For 12 films with (11-20) faces that contain arsenic, band gap and electron affinity were computed at the PBE level using VASP 6.6.1 and are summarized in the table.

| crystal | crystal structure | film | band gap (eV) | electron affinity (eV) |
|---|---|---|---|---|
| Al4SbAs2P(11-20) | R3m | 4.1 Å | 1.88 | 3.7 |
| Al2Ga2SbAs3(11-20) | R3m | 4.1 Å | 1.67 | 3.6 |
| Ga2In3Sb2As3(11-20) | R3m | 4.4 Å | 1.29 | 3.7 |
| Ga5Sb3As2(11-20) | R3m | 4.3 Å | 1.11 | 3.9 |
| Ga2AsP(11-20) | P3m1 | 5.9 Å | 0.95 | 4.5 |
| Al2Ga3Sb3As2(11-20) | R3m | 8.5 Å | 0.84 | 4.0 |
| GaIn2Sb2As(11-20) | P3m1 | 9.0 Å | 0.75 | 3.9 |
| MgSnAs2(11-20) | R3m | 8.7 Å | 0.56 | 4.5 |
| AlInSbAs(11-20) | R3m | 6.6 Å | 0.36 | 4.6 |
| Al4GaSb2As3(11-20) | R3m | 6.3 Å | 0.22 | 4.9 |
| Ga5In10As11N4(11-20) | – | 11 Å, N at the surface | 0.16 | 4.6 |
| AlBSbAs(11-20) | R3m | 5.8 Å | 0.00 | 4.1 |

The largest electron affinity is found for Al4GaSb2As3(11-20), the smallest electron affinity for Al2Ga2SbAs3(11-20). The data show a general trend of electron affinity falling with increasing band gap. Compared with AlBSbAs(11-20), AlInSbAs(11-20) has a larger band gap (0.36 eV against 0.00 eV), while its electron affinity is larger (4.6 eV against 4.1 eV). The tendency is also broken by Ga2AsP(11-20) relative to GaIn2Sb2As(11-20): band gap of 0.95 eV against 0.75 eV, but electron affinity of 4.5 eV against 3.9 eV, so the electron affinity of Ga2AsP(11-20) is larger despite its larger band gap. The 9 crystals that contain antimony have a mean electron affinity of 4.0 eV, against 4.5 eV for the remainder.